Formation energy, density and volume per atom computed for crystals that contain lithium

Below are calculated values of the formation energy, density and volume per atom for 9 crystals that contain lithium, obtained with PBE+D3 in GPAW. The mean atomic mass needs no calculation, as it follows from the formula alone.

| crystal | formation energy (eV/atom) | density (g/cm³) | mean atomic mass (u) | volume per atom (Å³) |
|---|---|---|---|---|
| LiPb (CsCl type) | -0.3024 | 8.161 | 107 | 21.786 |
| LiHg (CsCl type) | -0.4099 | 9.755 | 104 | 17.663 |
| Li2SnPb (P4/mmm) | -0.3269 | 6.803 | 85 | 20.733 |
| Li2InPb (P4/mmm) | -0.3374 | 6.910 | 84 | 20.179 |
| LiAg2 (P-3m1) | -0.1146 | 7.713 | 74 | 15.981 |
| Li2GaPb (P4/mmm) | -0.2884 | 6.513 | 73 | 18.537 |
| Li2AlPb (P4/mmm) | -0.1911 | 5.625 | 62 | 18.306 |
| Li2ZnGe2O6 (P2) | -1.7380 | 3.321 | 29 | 14.570 |
| Li3AlGa2O6 (C2/m) | -2.1264 | 4.738 | 24 | 8.273 |

There is a general tendency for the density to be higher where the mean atomic mass is higher. Li2SnPb and LiAg2 go against this tendency: with a mean atomic mass of 85 u, Li2SnPb exceeds LiAg2 (74 u) in this respect, yet its density, 6.803 g/cm³, is lower than that of LiAg2, 7.713 g/cm³. The volume per atom of Li2SnPb is 20.733 Å³, against 15.981 Å³ for LiAg2. Because density is the mean atomic mass divided by this volume, the extra room makes Li2SnPb the less dense crystal even though its atoms are heavier. The density is highest for LiHg (9.755 g/cm³) and lowest for Li2ZnGe2O6 (3.321 g/cm³). Going down the group in the series Li2AlPb 5.625 g/cm³, Li2GaPb 6.513 g/cm³, Li2InPb 6.910 g/cm³, the density rises at every step.